Maximum shift of a host atom, outward shift of the neighbours and defect formation energy across point defects in crystals that contain tin, as calculated

Using MACE-MPA-0+D3(BJ) as implemented in MACE 0.3.16, we computed the maximum shift of a host atom, outward shift of the neighbours and defect formation energy of 8 point defects in crystals that contain tin, and the table shows them side by side.

```
crystal  crystal structure                                                                        defect  max. shift of a host atom (Å)  mean outward shift of neighbours (Å)  defect formation energy (eV)
SnSiO4                Cmmm  Sn-on-Si antisite, +0.8% biaxial strain in the (001) plane, cell of 24 atoms                          0.220                                  0.19                           3.2
Si5SnC6               P3m1                             Sn-on-Si antisite (site 4 of 5), cell of 48 atoms                          0.192                                  0.17                           2.6
TiSnS4                Imma                                           Sn-on-Ti antisite, cell of 36 atoms                          0.131                                  0.11                           2.5
MgSn3O4               I4mm                                           Sn-on-Mg antisite, cell of 32 atoms                          0.079                                 -0.01                           1.8
TiPtSn        half-Heusler                                           Pt-on-Sn antisite, cell of 24 atoms                          0.061                                  0.03                           1.8
SiSnC2                P3m1                             Sn-on-Si antisite (site 1 of 2), cell of 32 atoms                          0.178                                  0.17                           1.5
SnSe2                    –                                           Se vacancy, sheet, cell of 35 atoms                          0.239                                  0.23                           1.3
GeSnO4              Pmn2_1                                           Sn-on-Ge antisite, cell of 24 atoms                          0.120                                  0.11                          -0.1
```

Of all the crystals listed, the Se vacancy in SnSe2 has the largest maximum shift of a host atom (0.239 Å) and the Pt-on-Sn antisite in TiPtSn the smallest maximum shift of a host atom (0.061 Å). Where the maximum shift of a host atom is larger, the outward shift of the neighbours is usually larger too. One pair that goes against it is the Sn-on-Mg antisite in MgSn3O4 and the Pt-on-Sn antisite in TiPtSn. Although the Sn-on-Mg antisite in MgSn3O4 has the larger maximum shift of a host atom, 0.079 Å compared with 0.061 Å, its outward shift of the neighbours of -0.01 Å is smaller than the 0.03 Å of the Pt-on-Sn antisite in TiPtSn. A mean maximum shift of a host atom of 0.197 Å for the 3 crystals that contain silicon stands against 0.126 Å for all the others. All defects here carry no charge. Their energies assume that atoms are exchanged with the pure elements.